Here we look at 9 crystals of space group I-4m2. Their bulk modulus and Young's modulus were calculated in MACE 0.3.16 with MACE-MPA-0+D3(BJ), and the table below shows the results. The column with the mean atomic mass is derived from the formula and does not come from the calculations.

| crystal | mean atomic mass (u) | bulk modulus (GPa) | Young's modulus (GPa) |
|---|---|---|---|
| ZnHg4Te5 | 150.6 | 41.27 | 37 |
| CdHg4S5 | 107.5 | 55.61 | 36 |
| AlGa4As5 | 68.0 | 76.76 | 94 |
| Ga3AsP2 | 57.7 | 82.80 | 106 |
| Mg2Zn3O5 | 32.5 | 130.15 | 113 |
| ScNbGe2O8 | 34.3 | 200.90 | 193 |
| Zr2TiSiO8 | 32.2 | 203.18 | 196 |
| ZrHfTiSiO8 | 39.5 | 207.15 | 193 |
| ScTaSi2O8 | 34.2 | 214.79 | 257 |

On the whole, the bulk modulus rises along with the Young's modulus: where the Young's modulus is higher, the bulk modulus is usually higher too. You can see an exception in ZnHg4Te5 and CdHg4S5: ZnHg4Te5 has the higher Young's modulus of the two, 37 GPa compared with 36 GPa, and still its bulk modulus (41.27 GPa) is lower than that of CdHg4S5 (55.61 GPa).